Using VASP 6.6.1 with PBE, we computed the change in volume per atom, maximum gap near the Fermi level and distance to the site's neighbours of 15 point defects in crystals that contain chlorine. The table gives the values.

| crystal | crystal structure | defect | change in volume (%) | max. gap near the Fermi level (eV) | mean distance to neighbours (Å) |
|---|---|---|---|---|---|
| Cs2AgBiCl6 | Fm-3m | Ti-doped, cell of 40 atoms | -2.6 | 1.616 | 2.459 |
| InAgPCl | Cm | 11.1% Mg, +4.5% biaxial strain in the (10-10) plane | -2.2 | 0.564 | 2.532 |
| Sr2NCl | R-3m | 14.3% O | -1.2 | 1.869 | 2.661 |
| Na3ICl2 | P-3m1 | S-doped, +2.4% biaxial strain in the (0001) plane, cell of 24 atoms | -1.0 | 2.887 | 3.002 |
| NaAgCl2 | P2/m | S-doped, cell of 24 atoms | -0.6 | 1.681 | 2.664 |
| CdSbS2Cl | Pnma | 25% Se | 0.2 | 1.211 | 2.709 |
| Rb2CaSnCl6 | R3 | Ba-doped, cell of 30 atoms | 0.4 | 2.539 | 3.195 |
| Na2HCl | C2/m | Se-doped, +0.5% biaxial strain in the (10-10) plane, cell of 36 atoms | 1.5 | 3.266 | 2.900 |
| LaCl3 | P6_3/m | Se-doped, cell of 24 atoms | 1.6 | 2.058 | 3.355 |
| K2NaCl3 | P-3m1 | Cd-doped, cell of 24 atoms | 1.9 | 2.808 | 3.053 |
| Na3Ag2Cl5 | R-3m | Mg-doped, cell of 30 atoms | 2.0 | 2.345 | 2.567 |
| CuAg3Cl4 | P-43m | Mg-doped, cell of 32 atoms | 2.2 | 0.408 | 2.388 |
| CoCl2 | I-42d | In-doped, cell of 30 atoms | 5.0 | 0.672 | 2.498 |
| Li2BrCl | P4/mmm | Ca-doped, cell of 32 atoms | 8.0 | 5.005 | 2.818 |
| LiSnCl3 | R3c | Hg-doped, cell of 30 atoms | 9.7 | 1.887 | 3.137 |

On the whole, the distance to the site's neighbours tended to be larger where the maximum gap near the Fermi level was larger. The trend did not hold for Ca-doped Li2BrCl and Se-doped LaCl3: Ca-doped Li2BrCl had the larger maximum gap near the Fermi level (5.005 eV, against 2.058 eV for Se-doped LaCl3), but its distance to the site's neighbours, 2.818 Å, was smaller than that of Se-doped LaCl3, 3.355 Å. Taking only the 5 crystals that contain silver gave a mean distance to the site's neighbours of 2.522 Å. The other crystals averaged 2.933 Å.